**Calculated defect formation energy, maximum shift of a host atom and outward shift of the neighbours of point defects in crystals that contain germanium**

For 10 point defects in crystals that contain germanium, the table gives the defect formation energy, maximum shift of a host atom and outward shift of the neighbours as PET-OMAD-S calculations in UPET yield them.

| crystal | crystal structure | defect | defect formation energy (eV) | max. shift of a host atom (Å) | mean outward shift of neighbours (Å) |
|---|---|---|---|---|---|
| Si2GeC | Pm | Ge vacancy (site 1 of 2), cell of 31 atoms | 1.188 | 0.52 | 0.19 |
| Si2GeSn | Pmm2 | Sn-on-Si antisite (next to 2 Si and 2 Sn), +2% biaxial strain in the (001) plane, cell of 32 atoms | 0.079 | 0.18 | 0.17 |
| Si4Ge3 | Cm | Ge-on-Si antisite (site 4 of 8), cell of 28 atoms | -0.006 | 0.04 | 0.04 |
| SiGe4Sn3 | P3m1 | Ge-on-Si antisite, cell of 32 atoms | -0.157 | 0.04 | 0.03 |
| LaIr3Ge2 | P6/mmm | La vacancy, cell of 35 atoms | 4.346 | 0.25 | -0.03 |
| SiGe | C2/m | Si-on-Ge antisite, −1% biaxial strain in the (11-20) plane, cell of 36 atoms | 0.005 | 0.04 | -0.04 |
| SiGe2 | P3m1 | Si-on-Ge antisite (next to 3 Ge and 1 Si), +4.5% biaxial strain in the (0001) plane, cell of 24 atoms | -0.088 | 0.04 | -0.04 |
| Ge3C | P3m1 | Ge vacancy (site 4 of 6), cell of 31 atoms | 0.080 | 0.50 | -0.44 |
| SiGe3 | P2_1/m | Ge vacancy (site 3 of 3), cell of 31 atoms | 2.204 | 0.55 | -0.45 |
| Ge3Sn | P-4m2 | Ge vacancy (next to 4 Ge), cell of 31 atoms | 1.917 | 0.52 | -0.48 |

At the top of the range in defect formation energy stands the La vacancy in LaIr3Ge2 with 4.346 eV. At the bottom stands the Ge-on-Si antisite in SiGe4Sn3 with -0.157 eV. A larger maximum shift of a host atom usually goes with a higher defect formation energy, although the trend is not strict.

Compare the Ge vacancy in Si2GeC with the La vacancy in LaIr3Ge2: the maximum shift of a host atom of the Ge vacancy in Si2GeC, 0.52 Å, exceeds that of the La vacancy in LaIr3Ge2, 0.25 Å, yet the defect formation energy of the Ge vacancy in Si2GeC, 1.188 eV, is lower than the 4.346 eV of the La vacancy in LaIr3Ge2. A mean defect formation energy of 0.461 eV characterizes the 7 crystals that contain silicon, while the remaining crystals average 2.114 eV.